**Band gap and mean nearest-neighbour distance for a set of crystals that contain oxygen**

This table holds calculated band gap and mean nearest-neighbour distance for 13 crystals that contain oxygen. The calculations used PW91 and were run in ABINIT 10.8.3. Mean atomic mass comes from the chemical formula, not from the calculations.

```json
[
  {"crystal": "GeO2", "structure": "rutile", "band gap (eV)": 1.17, "mean atomic mass (u)": 35, "mean nearest-neighbour distance (Å)": 1.9014},
  {"crystal": "GeO2", "structure": "P4_2/mnm", "band gap (eV)": 1.17, "mean atomic mass (u)": 35, "mean nearest-neighbour distance (Å)": 1.9014},
  {"crystal": "TiO2", "structure": "P4_2/mnm", "band gap (eV)": 1.84, "mean atomic mass (u)": 27, "mean nearest-neighbour distance (Å)": 1.9578},
  {"crystal": "PbTiO3", "structure": "P4mm", "band gap (eV)": 1.97, "mean atomic mass (u)": 61, "mean nearest-neighbour distance (Å)": 1.9897},
  {"crystal": "ZnO", "structure": "wurtzite", "band gap (eV)": 0.76, "mean atomic mass (u)": 41, "mean nearest-neighbour distance (Å)": 1.9938},
  {"crystal": "ZrTiO4", "structure": "I-4m2", "band gap (eV)": 2.22, "mean atomic mass (u)": 34, "mean nearest-neighbour distance (Å)": 1.9961},
  {"crystal": "SnO2", "structure": "rutile", "band gap (eV)": 0.73, "mean atomic mass (u)": 50, "mean nearest-neighbour distance (Å)": 2.0852},
  {"crystal": "ZnCd3O4", "structure": "P-43m", "band gap (eV)": 0.00, "mean atomic mass (u)": 58, "mean nearest-neighbour distance (Å)": 2.0864},
  {"crystal": "PbTiO3", "structure": "cubic perovskite", "band gap (eV)": 1.70, "mean atomic mass (u)": 61, "mean nearest-neighbour distance (Å)": 2.1446},
  {"crystal": "ZnO", "structure": "rock salt", "band gap (eV)": 0.80, "mean atomic mass (u)": 41, "mean nearest-neighbour distance (Å)": 2.1585},
  {"crystal": "SnPbO3", "structure": "cubic perovskite", "band gap (eV)": 1.08, "mean atomic mass (u)": 75, "mean nearest-neighbour distance (Å)": 2.2278},
  {"crystal": "PbZrO3", "structure": "cubic perovskite", "band gap (eV)": 2.34, "mean atomic mass (u)": 69, "mean nearest-neighbour distance (Å)": 2.2632},
  {"crystal": "BaZrO3", "structure": "cubic perovskite", "band gap (eV)": 3.18, "mean atomic mass (u)": 55, "mean nearest-neighbour distance (Å)": 2.2887}
]
```

We find no clear trend of the band gap with the mean nearest-neighbour distance in this set. The band gap ranges from 0.00 eV for ZnCd3O4 to 3.18 eV for BaZrO3. With PW91, the calculated band gaps are usually below the measured ones.